Below are gap between filled and empty levels and outward shift of the neighbours of 8 point defects in crystals that contain oxygen. None of the values is measured. They were computed in VASP 6.6.1 with PBE.

| crystal | crystal structure | defect | gap between filled and empty levels (eV) | mean outward shift of neighbours (Å) |
|---|---|---|---|---|
| ZrHf3O8 | Pmm2 | Zr-on-Hf antisite (site 1 of 2), cell of 24 atoms | 4.3 | 0.01 |
| MgO | P6_3/mmc | O vacancy, cell of 31 atoms | 1.8 | 0.02 |
| Li3PO4 | Pmn2_1 | P vacancy, cell of 31 atoms | 0.9 | −0.14 |
| Nb2O5 | C2/c | O vacancy (next to 3 Nb), cell of 27 atoms | 0.2 | 0.05 |
| PbTiO3 | P4mm | Pb vacancy, +0.5% biaxial strain in the (001) plane, cell of 29 atoms | 0.0 | 0.10 |
| Ga2CoO4 | spinel | Ga vacancy, cell of 27 atoms | 0.0 | 0.18 |
| SnSiO4 | P-42_1m | Sn vacancy, cell of 23 atoms | 0.0 | 0.07 |
| Mg2Zn3O5 | R3m | Mg vacancy (site 2 of 2), cell of 29 atoms | 0.0 | 0.26 |

The trend is negative. A larger gap between filled and empty levels usually comes with a smaller outward shift of the neighbours. Not every pair fits. For the Zr-on-Hf antisite in ZrHf3O8, the gap between filled and empty levels is 4.3 eV, larger than the 0.9 eV of the P vacancy in Li3PO4. Its outward shift of the neighbours of 0.01 Å is larger than the −0.14 Å of the P vacancy in Li3PO4.